# Crystals that contain scandium: band gaps

Calculations with PBE in Quantum ESPRESSO 7.5 gave the band gaps of the 14 crystals that contain scandium listed here. The mean atomic mass was not a result of the calculations. It followed directly from the formula.

```json
[
  {"crystal": "ScAl3N4", "structure": "P-43m", "band gap (eV)": 3.3, "mean atomic mass (u)": 22.7},
  {"crystal": "Sc2O3", "structure": "Ia-3", "band gap (eV)": 3.9, "mean atomic mass (u)": 27.6},
  {"crystal": "ScAl2GaN4", "structure": "Cm", "band gap (eV)": 2.9, "mean atomic mass (u)": 28.1},
  {"crystal": "ScAl2Ga2N5", "structure": "C2/m", "band gap (eV)": 2.1, "mean atomic mass (u)": 30.8},
  {"crystal": "Sc4Ga3BN8", "structure": "Pm", "band gap (eV)": 1.9, "mean atomic mass (u)": 32.0},
  {"crystal": "YScAlN3", "structure": "I4mm", "band gap (eV)": 0.5, "mean atomic mass (u)": 33.8},
  {"crystal": "Y2ScAl2N5", "structure": "C2/m", "band gap (eV)": 0.9, "mean atomic mass (u)": 34.7},
  {"crystal": "ScGa3N4", "structure": "Pm-3m", "band gap (eV)": 0.0, "mean atomic mass (u)": 38.8},
  {"crystal": "YScIn2O6", "structure": "R3", "band gap (eV)": 2.6, "mean atomic mass (u)": 45.9},
  {"crystal": "ScInN2", "structure": "Cmmm", "band gap (eV)": 1.0, "mean atomic mass (u)": 46.9},
  {"crystal": "NaScW2O8", "structure": "I-4", "band gap (eV)": 3.2, "mean atomic mass (u)": 47.0},
  {"crystal": "YSc", "structure": "R-3m", "band gap (eV)": 0.0, "mean atomic mass (u)": 66.9},
  {"crystal": "ScTaInC", "structure": "P-6m2", "band gap (eV)": 0.0, "mean atomic mass (u)": 88.2},
  {"crystal": "ScHf3", "structure": "P6_3/mmc", "band gap (eV)": 0.0, "mean atomic mass (u)": 145.1}
]
```

The 3 crystals that contain oxygen had a mean band gap of 3.2 eV, the others one of 1.1 eV. As a tendency, the mean atomic mass was lower for crystals with a larger band gap. One exception was NaScW2O8: its band gap was larger than that of YScAlN3 (3.2 eV against 0.5 eV), yet its mean atomic mass was higher (47.0 u against 33.8 u).